The transverse speed of sound, density and estimated Vickers hardness of elemental crystals

This table brings together 9 elemental crystals and their transverse speed of sound, density and estimated Vickers hardness. The numbers come from SCC-DFTB calculations run in DFTB+ 25.1.

| crystal | structure | transverse speed of sound (km/s) | density (g/cm³) | estimated Vickers hardness (GPa) |
|---|---|---|---|---|
| C | Ia-3 | 12.85 | 3.561 | 88.8 |
| Si | Cmcm | 4.83 | 2.121 | 7.5 |
| C | P4_32_12 | 12.07 | 3.544 | 77.9 |
| Si | diamond | 5.20 | 2.293 | 9.4 |
| C | R-3 | 12.54 | 3.540 | 84.0 |
| Si | P6_3/mmc | 5.20 | 2.290 | 9.3 |
| Si | C2/m | 5.05 | 2.198 | 8.5 |
| Si | R-3 | 4.91 | 2.567 | 9.4 |
| C | P6_3/mmc | 12.67 | 3.534 | 85.7 |

The transverse speed of sound ranges from 4.83 km/s for Si (Cmcm) up to 12.85 km/s for C (Ia-3). If you sort the crystals by estimated Vickers hardness, the transverse speed of sound generally climbs along with it, if not at every single step. Not every crystal fits, though. Si (R-3) has a higher estimated Vickers hardness than Si (P6_3/mmc) (9.4 GPa against 9.3 GPa), yet a lower transverse speed of sound (4.91 km/s against 5.20 km/s). On average, the transverse speed of sound is 12.53 km/s for the 4 crystals that contain carbon and 5.04 km/s for the rest.